## Computed Fermi velocity and density of states near the Fermi level of crystals of the WC type

The table lists the Fermi velocity and density of states near the Fermi level of 18 crystals of the WC type, calculated with PBE in FLEUR. A relaxation with PBEsol preceded these calculations and supplied the crystal structures. The mean atomic mass is given by the composition alone and requires no calculation of the crystal.

| crystal | mean Fermi velocity (×10⁵ m/s) | DOS within 0.2 eV of the Fermi level (states/eV per atom) | mean atomic mass (u) |
|---|---|---|---|
| BN | 8.77 | 0.21 | 12.4 |
| BP | 15.00 | 0.30 | 20.9 |
| VAl | 3.66 | 0.69 | 39.0 |
| CrP | 3.90 | 0.54 | 41.5 |
| GaP | 10.69 | 0.38 | 50.3 |
| LiPd | 7.50 | 0.32 | 56.7 |
| AlRu | 6.12 | 0.54 | 64.0 |
| RuSi | 6.49 | 0.58 | 64.6 |
| YSc | 2.36 | 1.96 | 66.9 |
| FePd | 3.48 | 0.88 | 81.1 |
| InCu | 10.15 | 0.31 | 89.2 |
| HfN | 3.44 | 0.76 | 96.2 |
| WB | 4.26 | 0.85 | 97.3 |
| WN | 7.21 | 0.50 | 98.9 |
| AgRu | 3.35 | 1.37 | 104.5 |
| LaY | 2.74 | 1.83 | 113.9 |
| TiAu | 2.33 | 1.06 | 122.4 |
| PtIr | 3.38 | 1.67 | 193.7 |

Among the crystals listed, BP has the highest Fermi velocity, at 15.00 ×10⁵ m/s, and TiAu the lowest Fermi velocity, at 2.33 ×10⁵ m/s. As the density of states near the Fermi level increases, the Fermi velocity tends to decrease. GaP has a higher density of states near the Fermi level than BN (0.38 states/eV per atom against 0.21 states/eV per atom), yet its Fermi velocity is higher, at 10.69 ×10⁵ m/s against 8.77 ×10⁵ m/s. The tendency is also broken by WB and VAl, since the higher density of states near the Fermi level belongs to WB (0.85 states/eV per atom, against 0.69 states/eV per atom for VAl) while WB has the higher Fermi velocity (4.26 ×10⁵ m/s, against 3.66 ×10⁵ m/s). The mean Fermi velocity is 9.86 ×10⁵ m/s for the 3 crystals that contain phosphorus and 5.02 ×10⁵ m/s for all other crystals in the table.